## Point defects in crystals that contain sulfur compared by distance to the site's neighbours and change in volume per atom

Here 10 point defects in crystals that contain sulfur are set side by side by their distance to the site's neighbours and change in volume per atom. Every value was computed with PET-OMat-S+D3(BJ) using UPET.

\begin{tabular}{lrrrr}
\hline
crystal & crystal structure & defect & mean distance to neighbours (Å) & change in volume (\%) \\
\hline
MoSeS & P-6m2 & In-doped, cell of 24 atoms & 2.6961 & 2.7 \\
BeS & zinc blende & 6.25\% As & 2.1645 & 1.6 \\
HfS3 & P2\_1/m & 4.17\% I, +1.5\% biaxial strain in the (001) plane & 2.7217 & 1.2 \\
Ga4SeS3 & P3m1 & As-doped, cell of 32 atoms & 2.4101 & 0.7 \\
Sb2S3 & R-3m & Se-doped, cell of 35 atoms & 2.7859 & 0.6 \\
ZnS & P6\_3mc & Rh-doped, cell of 36 atoms & 2.3167 & -0.1 \\
Ga3InSe2S2 & P3m1 & Fe-doped, cell of 32 atoms & 2.4489 & -0.5 \\
WSeS & P-6m2 & 8.33\% V & 2.4190 & -0.5 \\
CdS & P6\_3mc & 12.5\% B & 2.4291 & -3.0 \\
SnSeS & P2\_1/m & 25\% Al & 2.5298 & -8.1 \\
\hline
\end{tabular}

The largest change in volume per atom in the table belongs to In-doped MoSeS, at 2.7 %, while SnSeS with 25% Al sits at the other end with −8.1 %. Comparing the change in volume per atom with the distance to the site's neighbours reveals no obvious pattern among these crystals.